### A table of crystals that contain nitrogen with density, elastic constant C12, elastic constant C13 and Young's modulus

This table lists 11 crystals that contain nitrogen. For each one it gives the density, elastic constant C12, elastic constant C13 and Young's modulus. All values were calculated with SevenNet-l3i5 in SevenNet 0.13.0.

| crystal | density (g/cm³) | C12 (GPa) | C13 (GPa) | Young's modulus (GPa) |
|---|---|---|---|---|
| SrCa2N2 (P-3m1) | 3.4 | 52.58 | 47.6 | 70.80 |
| GaInN2 (P-4m2) | 6.4 | 58.17 | 123.1 | 171.81 |
| MgSnN2 (P3m1) | 4.9 | 86.13 | 57.8 | 133.60 |
| Al4SeCN2 (I-42m) | 3.6 | 97.38 | 120.0 | 158.02 |
| InB3N4 (P3m1) | 5.3 | 107.61 | 115.2 | 309.98 |
| Hf2SN2 (P6_3/mmc) | 9.7 | 158.68 | 101.8 | 166.65 |
| ZrHfTiN3 (P3m1) | 8.9 | 167.41 | 189.8 | 319.75 |
| Zr3HfTi2N6 (P-3m1) | 7.7 | 173.83 | 183.8 | 321.62 |
| ZrCrN2 (P4/mmm) | 6.5 | 190.63 | 137.8 | 230.84 |
| Hf4VCN4 (R3m) | 12.2 | 193.59 | 179.5 | 282.35 |
| TiNb5N6 (P-3m1) | 7.6 | 195.28 | 265.7 | 195.04 |

Now compare the density with the elastic constant C12. A higher density mostly comes with a higher elastic constant C12. The trend isn't perfect. Compare Hf2SN2 with ZrCrN2. Density: 9.7 g/cm³ and 6.5 g/cm³. Elastic constant C12: 158.68 GPa and 190.63 GPa. So Hf2SN2 has the higher density, but its elastic constant C12 is lower. Here's another one. GaInN2 has the higher density, 6.4 g/cm³ against 3.6 g/cm³ for Al4SeCN2. But its elastic constant C12 is lower: 58.17 GPa against 97.38 GPa. Now group them. Crystals that contain hafnium: 4 of them, mean density 9.6 g/cm³. All the others: mean density 5.4 g/cm³. The density runs from 3.4 g/cm³ for SrCa2N2 up to 12.2 g/cm³ for Hf4VCN4. GaInN2 and ZrCrN2 have nearly equal densities, 6.4 g/cm³ and 6.5 g/cm³. Their elastic constants C12 differ clearly, 58.17 GPa and 190.63 GPa.